Computed band gaps for crystals that contain selenium

The band gaps in this table rest on calculations with rVV10 in VASP and cover 6 crystals that contain selenium. The mean atomic mass listed here derives from the formula and needs no calculation.

```
crystal            band gap (eV)  mean atomic mass (u)
HfSeS (P-3m1)               0.33                 96.51
Pt3Se2S4 (P-3m1)            0.00                 96.82
Ga8Se5S3 (P3m1)             0.49                 65.55
Mo2Te3Se (P3m1)             0.27                108.95
Re3WTe6Se2 (P3m1)           0.00                138.83
In8WSe6S (P3m1)             0.00                100.52
```

The band gap and the mean atomic mass mostly run in opposite directions: a larger band gap usually comes with a lower mean atomic mass. Against the trend, the mean atomic mass of Mo2Te3Se is higher than that of Pt3Se2S4, 108.95 u against 96.82 u, although its band gap is larger, 0.27 eV against 0.00 eV.